Calculated density of states near the Fermi level and Fermi velocity of 12 crystals of the CsCl type (AM05, Elk 10.4.9). The crystal structures had been relaxed with PBEsol before these calculations. The mean atomic mass requires no calculation, only the formula.

| crystal | DOS within 0.2 eV of the Fermi level (states/eV per atom) | mean Fermi velocity (×10⁵ m/s) | mean atomic mass (u) |
|---|---|---|---|
| ZrOs | 0.20 | 9.461 | 141 |
| AlNi | 0.41 | 7.324 | 43 |
| TaW | 0.69 | 7.079 | 182 |
| AlRh | 0.26 | 5.718 | 65 |
| LuZn | 0.84 | 4.057 | 120 |
| HfAu | 1.19 | 4.039 | 188 |
| FeCo | 0.73 | 3.786 | 57 |
| HfMn | 1.23 | 3.520 | 117 |
| TiNi | 1.37 | 3.472 | 53 |
| TaRu | 1.47 | 3.344 | 141 |
| LiZr | 1.02 | 3.289 | 49 |
| CoCu | 0.84 | 3.219 | 61 |

Where the density of states near the Fermi level is higher, the Fermi velocity is mostly lower. The trend does not hold for HfMn and CoCu. HfMn has the higher density of states near the Fermi level, 1.23 states/eV per atom against 0.84 states/eV per atom, but its Fermi velocity is higher, 3.520 ×10⁵ m/s against 3.219 ×10⁵ m/s. The tendency fails for TiNi and LiZr too: although the density of states near the Fermi level of TiNi (1.37 states/eV per atom) is higher than that of LiZr (1.02 states/eV per atom), its Fermi velocity (3.472 ×10⁵ m/s) is higher than that of LiZr (3.289 ×10⁵ m/s). The density of states near the Fermi level is highest for TaRu (1.47 states/eV per atom) and lowest for ZrOs (0.20 states/eV per atom).